**Computed elastic constant C11, band gap, elastic constant C13 and shear modulus across crystals of space group P-4m2**

Calculations with rev-vdW-DF2 in CP2K 2026.2 give the elastic constant C11, band gap, elastic constant C13 and shear modulus shown here. The set holds 6 crystals of space group P-4m2.

| crystal | C11 (GPa) | band gap (eV) | C13 (GPa) | shear modulus (GPa) |
|---|---|---|---|---|
| Hg2SeS | 69.9 | 0.0 | 44.4 | 11.1 |
| Cd2SeS | 75.9 | 0.6 | 46.0 | 14.4 |
| Zn2SeS | 111.4 | 1.3 | 53.4 | 28.7 |
| SnC3 | 379.9 | 0.4 | 111.2 | 101.3 |
| GeC3 | 555.9 | 1.5 | 118.2 | 226.9 |
| SiC3 | 639.0 | 1.5 | 130.2 | 265.9 |

As a rule, a larger band gap goes with a higher elastic constant C13. Some crystals may not follow it. One exception is Cd2SeS compared with SnC3. The band gap of Cd2SeS is larger (0.6 eV against 0.4 eV). Its elastic constant C13, 46.0 GPa, is still lower than the 111.2 GPa of SnC3.